## Tabulated gap between filled and empty levels and maximum shift of a host atom for point defects in crystals that contain magnesium

For 7 point defects in crystals that contain magnesium, the gap between filled and empty levels and maximum shift of a host atom were computed with VASP using PBE. The values are collected in the table below.

```
crystal,crystal structure,defect,gap between filled and empty levels (eV),max. shift of a host atom (Å)
Na2MgSiO4,Pc,"Na vacancy (site 2 of 2), cell of 31 atoms",0.00,0.23
MgZn2O3,Cm,"Mg vacancy (site 1 of 2), cell of 23 atoms",0.00,0.22
Mg2Zn3O5,R3m,"Mg vacancy (site 2 of 2), cell of 29 atoms",0.00,0.28
CsMgCl3,P6_3/mmc,"Cu interstitial, cell of 31 atoms",0.12,0.34
Mg2ZnCdO4,P4mm,"Mg-on-Cd antisite, cell of 32 atoms",0.45,0.13
Mg4SiSnO8,P2/m,"Si-on-Mg antisite (6-fold site), cell of 28 atoms",1.22,0.52
MgZnO2,P3m1,"O vacancy (next to 1 Mg and 3 Zn), cell of 35 atoms",1.99,0.23
```

The largest maximum shift of a host atom in the table, 0.52 Å, belongs to the Si-on-Mg antisite in Mg4SiSnO8, whereas the Mg-on-Cd antisite in Mg2ZnCdO4 has the smallest, 0.13 Å. In this set, knowing the gap between filled and empty levels of a crystal says little about its maximum shift of a host atom. Averaged over the 4 crystals that contain zinc, the maximum shift of a host atom is 0.22 Å, whereas the others average 0.36 Å.